The table below lists the volume per atom, density and formation energy of 10 crystals that contain magnesium, as calculated with PBE in VASP 6.6.1. It should be noted that the mean atomic mass is taken from the formula rather than from the calculations.

```
crystal        structure  volume per atom (Å³)  density (g/cm³)  mean atomic mass (u)  formation energy (eV/atom)
BaNa2MgP2O8          P-3                 12.53            3.764                  28.4                      -2.592
CsRbMg2F6          P-6m2                 18.00            3.515                  38.1                      -3.209
Mg3Ag           P6_3/mmc                 20.18            3.719                  45.2                      -0.129
MgZn3S4            P-43m                 20.89            3.465                  43.6                      -0.950
LaMg2B            P6_222                 21.86            3.767                  49.6                       0.231
Mg10Al3Sn             Cm                 22.02            2.385                  31.6                      -0.029
MgSnP2              P3m1                 25.67            3.315                  51.2                      -0.256
Mg2Cd3Hg3Se8        P222                 29.41            5.715                 101.2                      -0.613
MgSnPb3Te2Se3         Cm                 30.32            6.883                 125.7                      -0.554
Mg2Hg2Te3Se           Cm                 33.74            5.607                 113.9                      -0.562
```

As a rule, the crystals with the higher density are also those with the higher mean atomic mass. BaNa2MgP2O8 and MgSnP2 run against this tendency. Although BaNa2MgP2O8 has the higher density (3.764 g/cm³, compared with 3.315 g/cm³ for MgSnP2), its mean atomic mass of 28.4 u is lower than the 51.2 u of MgSnP2. Because density is the mean atomic mass divided by the volume per atom, the smaller density of MgSnP2 relative to BaNa2MgP2O8 is explained by the room its atoms take up. Its volume per atom is 25.67 Å³, compared with 12.53 Å³ for BaNa2MgP2O8, which more than offsets its heavier atoms. Of the crystals listed, MgSnPb3Te2Se3 has the highest density, at 6.883 g/cm³, and Mg10Al3Sn the lowest, at 2.385 g/cm³.